The table below lists the mean nearest-neighbour distance and band gap of 13 crystals that contain scandium, all calculated with PBE in VASP.

```
crystal,structure,mean nearest-neighbour distance (Å),band gap (eV)
YScSb4,Amm2,3.125,0.00
Sc2InNi2,P4/mbm,2.657,0.00
Sc3CuTe2S3,P-62m,2.423,0.92
YScBi2O6,P3m1,2.278,1.94
La3ScO6,R-3,2.236,4.03
Y2Sc2Al3N7,R-3m,2.203,0.36
ScFe5Sn2C2,I4/mmm,2.156,0.00
Sc2GaN3,P6_3/mmc,2.102,1.27
ScAlGa2N4,P4mm,2.061,0.89
YScNb2O8,P1,2.014,2.81
ScBN2,R-3m,1.993,0.00
Sc2MnFeO6,R3,1.990,0.00
ScTiFe2O6,R3,1.972,0.00
```

Knowing the band gap of a crystal here does not tell you much about its mean nearest-neighbour distance, since the two are not related in any obvious way.